Maximum zone-centre phonon frequency without LO shift, minimum optical phonon frequency and elastic constant C33 calculated for crystals that contain arsenic

Calculations with PBE+D3, run in CP2K, gave the maximum zone-centre phonon frequency without LO shift, minimum optical phonon frequency and elastic constant C33 of 13 crystals that contain arsenic, which are listed in the table.

| crystal | max. phonon at Γ, no LO shift (cm⁻¹) | min. optical phonon at Γ (cm⁻¹) | C33 (GPa) |
|---|---|---|---|
| Ag2PbAsI (P3m1) | 185.3 | 20 | 45.7 |
| Ga3In2As4P (R3m) | 346.0 | 38 | 121.0 |
| Al3SbAsP (P3m1) | 425.8 | 55 | 135.7 |
| Al2SbAs (P3m1) | 354.3 | 57 | 130.5 |
| AlGa2As2P (I-4m2) | 387.0 | 57 | 111.4 |
| Al2SbAs (R3m) | 355.7 | 61 | 121.3 |
| Al3Sb2As (I-4m2) | 352.4 | 64 | 87.2 |
| Ca4BiAs (I4mm) | 231.6 | 68 | 95.5 |
| Lu2BiAs (R-3m) | 165.4 | 78 | 111.2 |
| Ca4SbAs (I4mm) | 237.2 | 79 | 102.3 |
| AlBSbAs (R3m) | 589.9 | 79 | 189.4 |
| GaBSbAs (R3m) | 597.2 | 80 | 187.8 |
| Al2AsP (R3m) | 419.6 | 90 | 155.0 |

The elastic constant C33 ranged from 45.7 GPa for Ag2PbAsI to 189.4 GPa for AlBSbAs, so these two crystals had the lowest and the highest elastic constant C33 in the set. A higher elastic constant C33 tended to go with a higher maximum zone-centre phonon frequency without LO shift in this set. Lu2BiAs did not follow this tendency. Its elastic constant C33 was higher than that of Al3Sb2As (111.2 GPa against 87.2 GPa), yet its maximum zone-centre phonon frequency without LO shift was lower, at 165.4 cm⁻¹ against 352.4 cm⁻¹.